The table below lists lattice parameter a, c-axis Drude plasma energy and product of resistivity and mean free path for 13 crystals of space group P-3m1 that contain carbon, calculated with PBEsol in the unnamed code. The mean atomic mass in the table is not a result of the calculations. It follows directly from the chemical formula.

\begin{tabular}{lrrrr}
\hline
crystal & a (Å) & mean atomic mass (u) & c-axis Drude plasma energy (eV) & resistivity × mean free path (×10⁻¹⁶ Ω m²) \\
\hline
Ta2MoC3 & 3.12 & 82 & 6.381 & 8.1 \\
Zr2TaC2N & 3.22 & 67 & 5.135 & 10.9 \\
ZrNbC2 & 3.20 & 52 & 5.004 & 12.3 \\
HfTaC2 & 3.17 & 96 & 4.983 & 12.7 \\
Ti2RuC2N & 3.08 & 39 & 4.404 & 11.3 \\
Zr3C2N & 3.28 & 52 & 4.265 & 15.5 \\
HfWC2 & 3.11 & 97 & 4.179 & 12.8 \\
HfNbC2 & 3.18 & 74 & 4.170 & 12.9 \\
TiNbC2 & 3.08 & 41 & 4.079 & 11.7 \\
HfTi2C3 & 3.12 & 52 & 3.744 & 24.2 \\
Zr2PC & 3.41 & 56 & 3.620 & 13.4 \\
Zr2TiC3 & 3.22 & 44 & 3.433 & 29.0 \\
Zr2HfC3 & 3.29 & 66 & 3.312 & 30.6 \\
\hline
\end{tabular}

In general, the product of resistivity and mean free path is smaller where the c-axis Drude plasma energy is higher. Against the tendency, Zr3C2N shows a higher c-axis Drude plasma energy than TiNbC2 (4.265 eV against 4.079 eV) together with a larger product of resistivity and mean free path (15.5 ×10⁻¹⁶ Ω m² against 11.7 ×10⁻¹⁶ Ω m²).

Another exception is found for ZrNbC2 and Ti2RuC2N. Although ZrNbC2 has the higher c-axis Drude plasma energy (5.004 eV, against 4.404 eV for Ti2RuC2N), its product of resistivity and mean free path of 12.3 ×10⁻¹⁶ Ω m² is larger than that of Ti2RuC2N, which is 11.3 ×10⁻¹⁶ Ω m². For the 3 entries that contain tantalum, the mean c-axis Drude plasma energy comes to 5.500 eV. The rest of the table averages 4.021 eV. For the series TiNbC2 4.079 eV, ZrNbC2 5.004 eV, HfNbC2 4.170 eV, with one element changing down a group, the c-axis Drude plasma energy is not monotonic.